# Films that contain oxygen and their calculated band gap, ionisation energy and electron affinity

We calculated the band gap, ionisation energy and electron affinity of 12 films that contain oxygen with vdW-DF-C09, using SIESTA 5.4.2, and the results are collected in the following table. The crystal structures had previously been relaxed with PBEsol.

| crystal | crystal structure | film | band gap (eV) | ionisation energy (eV) | electron affinity (eV) |
|---|---|---|---|---|---|
| SrHfO3(100) | I4/mcm | 11.4 Å | 4.0 | 5.92 | 1.91 |
| Al2O3(0001) | R-3c | 6.5 Å | 5.2 | 7.21 | 2.01 |
| ScAlO3(11-20) | R3c | 5.1 Å | 3.7 | 6.52 | 2.85 |
| LiIO3(10-10) | P6_3 | 18.7 Å | 3.3 | 6.34 | 3.01 |
| Mg3ZnO4(11-20) | R-3m | 6.0 Å | 1.5 | 4.57 | 3.06 |
| LiTaO3(11-20) | R3c | 10.3 Å | 3.4 | 6.84 | 3.42 |
| HfO2(001) | Pbca | 15.1 Å | 3.3 | 7.18 | 3.88 |
| YNbO4(100) | P2_1 | 5.1 Å | 2.7 | 6.66 | 3.98 |
| MgZn3O4(11-20) | P3m1 | 8.1 Å | 1.8 | 5.92 | 4.08 |
| Cu2O(111) | Pn-3m | 7.3 Å | 0.7 | 5.06 | 4.39 |
| AlInCu2O4(010) | C2/m | 6.1 Å | 0.5 | 4.96 | 4.42 |
| VSnO4(100) | Cmmm | 6.5 Å | 0.4 | 6.55 | 6.16 |

In general, a larger band gap is accompanied by a smaller electron affinity. Not all crystals follow this pattern. The band gap is larger for HfO2(001) (3.3 eV) than for Mg3ZnO4(11-20) (1.5 eV), whereas the electron affinity of HfO2(001) (3.88 eV) is larger than that of Mg3ZnO4(11-20) (3.06 eV). Of all entries, Al2O3(0001) shows the largest band gap, 5.2 eV, and VSnO4(100) the smallest, 0.4 eV.